Calculated mean nearest-neighbour distance and surface energy for films with (110) faces

Each of the 13 films with (110) faces in the table was calculated with PET-OMAD-S in UPET, and the columns give the mean nearest-neighbour distance and surface energy that came out.

```
crystal          crystal structure    film  mean nearest-neighbour distance (Å)  surface energy (J/m²)
Mg2Sn(110)            antifluorite  14.3 Å                               2.8922                   0.65
TaAs2(110)                    C2/m   9.3 Å                               2.5893                   1.49
Nb6C5(110)                    C2/m   9.1 Å                               2.0861                   2.80
WMo(110)                    P4/mmm   9.0 Å                               2.6439                   3.24
Hf3CN2(110)                 I4/mmm   9.2 Å                               2.1968                   1.57
Li3ICl2(110)                I4/mmm  13.7 Å                               2.5059                   0.03
ZrTiSi2Ge2(110)               F222  11.0 Å                               2.5973                   1.94
NaAgCl2(110)                P4/mmm   8.3 Å                               2.7171                   0.17
RuSi(110)                CsCl type   6.2 Å                               2.4795                   1.83
InCuSe2(110)                 I-42d   8.3 Å                               2.3983                   0.37
HfTiN2(110)                 P4/mmm   6.5 Å                               2.1301                   1.35
LiSc2Pt(110)               Heusler   4.6 Å                               2.6650                   1.18
ZnS(110)               zinc blende  17.0 Å                               2.2929                   0.51
```

The surface energy does not follow the mean nearest-neighbour distance in any clear way across these crystals. A similar mean nearest-neighbour distance does not mean a similar surface energy. Li3ICl2(110) and RuSi(110) have 2.5059 Å and 2.4795 Å for the mean nearest-neighbour distance, but 0.03 J/m² and 1.83 J/m² for the surface energy.